# Calculation of outward shift of the neighbours and maximum shift of a host atom for point defects in crystals that contain phosphorus

This table contains 11 point defects in crystals that contain phosphorus. Their outward shift of the neighbours and maximum shift of a host atom were computed in the unnamed code with r2SCAN.

| crystal | crystal structure | defect | mean outward shift of neighbours (Å) | max. shift of a host atom (Å) |
|---|---|---|---|---|
| GaAlP2 | P3m1 | Ga vacancy, cell of 35 atoms | -0.023 | 0.04 |
| Al4GaP5 | Imm2 | P-on-Al antisite (site 2 of 2), cell of 30 atoms | 0.042 | 0.05 |
| TaNbP2 | Cm | P vacancy (site 2 of 6), cell of 35 atoms | 0.016 | 0.06 |
| Ca2Be4As3P | Cm | P-on-As antisite (site 3 of 3), cell of 50 atoms | -0.065 | 0.07 |
| Al5GaAs3P2N | Cm | P-on-As antisite (site 2 of 3), cell of 36 atoms | -0.057 | 0.07 |
| In7As6P | R3 | P-on-In antisite (site 2 of 3), cell of 28 atoms | -0.097 | 0.11 |
| Ga2In6As7P | Pm | As-on-In antisite (site 4 of 6), cell of 32 atoms | -0.015 | 0.15 |
| Al2In2AsP3 | Cm | In vacancy (site 2 of 2), +0.5% biaxial strain in the (001) plane, cell of 47 atoms | -0.054 | 0.21 |
| In6As5P | Cm | In vacancy (site 3 of 6), cell of 35 atoms | -0.307 | 0.33 |
| Al3Sb2P | Imm2 | Sb vacancy, cell of 29 atoms | -0.232 | 0.68 |
| Ga2In3As3P2 | R3m | Ga vacancy (next to 1 As and 3 P), cell of 29 atoms | -0.572 | 2.13 |

Of all entries, the Ga vacancy in Ga2In3As3P2 has the largest maximum shift of a host atom, at 2.13 Å, while the Ga vacancy in GaAlP2 has the smallest, at 0.04 Å. Crystals with a larger maximum shift of a host atom tend to have a smaller outward shift of the neighbours. This tendency is not followed by the As-on-In antisite in Ga2In6As7P and the P-on-As antisite in Ca2Be4As3P. Although the As-on-In antisite in Ga2In6As7P has the larger maximum shift of a host atom (0.15 Å, compared with 0.07 Å for the P-on-As antisite in Ca2Be4As3P), its outward shift of the neighbours of -0.015 Å is larger than the -0.065 Å of the P-on-As antisite in Ca2Be4As3P.